The following table gives the band gaps of 8 crystals of space group C2/c, as calculated in VASP 6.6.1 with PBE+rVV10L. Before these calculations, the structures were relaxed with PBEsol. The mean atomic mass column follows from the chemical formula and does not depend on the calculations.

| crystal | band gap (eV) | mean atomic mass (u) |
|---|---|---|
| YSc2N3 | 0.000 | 36.81 |
| Ni4B3 | 0.000 | 38.17 |
| Zr3HfO8 | 4.148 | 48.35 |
| SbO2 | 2.251 | 51.25 |
| Ce3ZrO8 | 1.896 | 53.30 |
| Zr3HfS8 | 0.859 | 59.05 |
| Zr3HfSe8 | 0.522 | 90.33 |
| Pt4B3 | 0.000 | 116.11 |

For Zr3HfO8 4.148 eV, Zr3HfS8 0.859 eV, Zr3HfSe8 0.522 eV, where a single element moves down its group, the band gap goes down at each step. No consistent pattern links the band gap to the mean atomic mass here. The 3 crystals that contain oxygen have a mean band gap of 2.765 eV. For the others, the mean is 0.276 eV.